### The band gap, ionisation energy and electron affinity of sheets that contain tellurium, as calculated

Below, the band gap, ionisation energy and electron affinity are listed for 9 sheets that contain tellurium. These values were obtained from calculations with r2SCAN in GPAW 26.7.0. All structures used here had first been relaxed with PBE.

```
crystal,band gap (eV),ionisation energy (eV),electron affinity (eV)
Ga3TeSe2,2.2,5.86,3.7
ZrHf2TeS5,0.4,5.38,5.0
MnBi2Te4,1.1,5.06,4.0
PbBi2Te4,1.3,5.70,4.4
VTe2,0.4,5.24,4.9
In2TeSe,1.7,5.44,3.8
GeBi2Te4,1.2,5.40,4.2
ZrHf3Te4Se4,0.5,4.88,4.8
ZrHf2TeSe3S2,0.5,5.45,5.0
```

A mean electron affinity of 4.9 eV is found for the 3 crystals that contain zirconium, compared with 4.2 eV for the rest. A tendency can be seen for the band gap to be smaller where the electron affinity is larger. An exception is seen with PbBi2Te4 and MnBi2Te4: PbBi2Te4 has the larger electron affinity (4.4 eV against 4.0 eV), yet its band gap (1.3 eV) is larger than that of MnBi2Te4 (1.1 eV).